For 16 crystals that contain scandium, the table gives the effective electron mass, refractive index and minimum direct gap. These values come from calculations with r2SCAN, carried out in the unnamed plane-wave code.

```json
[
  {"crystal": "YSc2AlN4 (R3m)", "electron mass (mₑ)": 0.30, "long-wavelength refractive index": 2.927, "minimum direct gap (eV)": 1.8},
  {"crystal": "LaScSe3 (Pnma)", "electron mass (mₑ)": 0.87, "long-wavelength refractive index": 2.881, "minimum direct gap (eV)": 1.6},
  {"crystal": "Y2ScInN4 (Cm)", "electron mass (mₑ)": 0.39, "long-wavelength refractive index": 2.872, "minimum direct gap (eV)": 1.7},
  {"crystal": "Y2ScGaN4 (Cm)", "electron mass (mₑ)": 0.35, "long-wavelength refractive index": 2.869, "minimum direct gap (eV)": 1.7},
  {"crystal": "YScCO (P6_3mc)", "electron mass (mₑ)": 0.82, "long-wavelength refractive index": 2.768, "minimum direct gap (eV)": 1.6},
  {"crystal": "Sc3BN4 (Cmc2_1)", "electron mass (mₑ)": 0.71, "long-wavelength refractive index": 2.671, "minimum direct gap (eV)": 1.7},
  {"crystal": "Sc3AgAs2Se2 (P-4m2)", "electron mass (mₑ)": 1.43, "long-wavelength refractive index": 2.659, "minimum direct gap (eV)": 1.7},
  {"crystal": "ScN (zinc blende)", "electron mass (mₑ)": 0.85, "long-wavelength refractive index": 2.462, "minimum direct gap (eV)": 2.8},
  {"crystal": "ScAl3N4 (Pm-3m)", "electron mass (mₑ)": 0.41, "long-wavelength refractive index": 2.442, "minimum direct gap (eV)": 2.6},
  {"crystal": "ScGa5N6 (R3)", "electron mass (mₑ)": 0.22, "long-wavelength refractive index": 2.375, "minimum direct gap (eV)": 2.6},
  {"crystal": "ScTa3O9 (Pnma)", "electron mass (mₑ)": 1.13, "long-wavelength refractive index": 2.314, "minimum direct gap (eV)": 3.2},
  {"crystal": "ScIn3O6 (R3)", "electron mass (mₑ)": 0.29, "long-wavelength refractive index": 2.088, "minimum direct gap (eV)": 2.9},
  {"crystal": "ScAl2InO6 (Cm)", "electron mass (mₑ)": 0.38, "long-wavelength refractive index": 1.926, "minimum direct gap (eV)": 4.0},
  {"crystal": "Sc2SiSnO7 (Cm)", "electron mass (mₑ)": 0.63, "long-wavelength refractive index": 1.866, "minimum direct gap (eV)": 4.8},
  {"crystal": "LiScO2 (P6_3/mmc)", "electron mass (mₑ)": 0.60, "long-wavelength refractive index": 1.859, "minimum direct gap (eV)": 4.3},
  {"crystal": "YScSi2O7 (C2)", "electron mass (mₑ)": 1.92, "long-wavelength refractive index": 1.794, "minimum direct gap (eV)": 5.5}
]
```

There is an inverse tendency here: a higher refractive index usually comes with a smaller minimum direct gap. YSc2AlN4 does not fit this tendency: its refractive index is higher than that of YScCO (2.927 against 2.768), yet its minimum direct gap is larger (1.8 eV against 1.6 eV).

No crystal in the table exceeds YSc2AlN4 in refractive index, which reaches 2.927 there, and none falls below YScSi2O7, at 1.794. The mean refractive index is 2.088 for the 7 crystals that contain oxygen and 2.684 for all the others.